### Computed substitution energy and change in volume per atom for yttrium-doped crystals

We calculate the substitution energy and change in volume per atom of 10 yttrium-doped crystals with PBE, using VASP, and collect the results in the table below.

| crystal | crystal structure | defect | substitution energy (eV) | change in volume (%) |
|---|---|---|---|---|
| BaCaSi4 | P2/m | Y-doped, cell of 24 atoms | 0.1 | -3.767 |
| LaC2 | I4/mmm | Y-doped, cell of 24 atoms | 0.1 | -2.279 |
| LaNdH6 | R-3m | Y-doped, cell of 32 atoms | 0.1 | -1.328 |
| SrCa3Mg8 | P3m1 | Y-doped, cell of 36 atoms | 0.2 | -0.809 |
| Ca2Sn | Pnma | Y-doped, cell of 24 atoms | 0.3 | -1.170 |
| Sc2GaIn3N6 | P4mm | Y-doped, cell of 48 atoms | 0.3 | 1.235 |
| La4Bi3 | I-43d | Y-doped, cell of 28 atoms | 0.3 | -0.915 |
| ZrNi5 | F-43m | Y-doped, cell of 24 atoms | 0.7 | 1.688 |
| ZrO2 | P4_2/nmc | Y-doped, cell of 24 atoms | 2.1 | 1.954 |
| ZrHf3O8 | I-42m | Y-doped, cell of 48 atoms | 2.5 | 1.133 |

The substitution energy mostly increases along with the change in volume per atom: a larger change in volume per atom usually comes with a higher substitution energy. Y-doped SrCa3Mg8 departs from this trend: its change in volume per atom is larger than that of Y-doped Ca2Sn (-0.809 % against -1.170 %), yet its substitution energy is lower (0.2 eV against 0.3 eV). The comparison of Y-doped ZrNi5 with Y-doped ZrHf3O8 yields another exception. Here Y-doped ZrNi5 shows the larger change in volume per atom, 1.688 % against 1.133 %, and nonetheless its substitution energy is lower, 0.7 eV against 2.5 eV.

We treat the defects as neutral and take the pure elements as the reservoirs for exchanged atoms.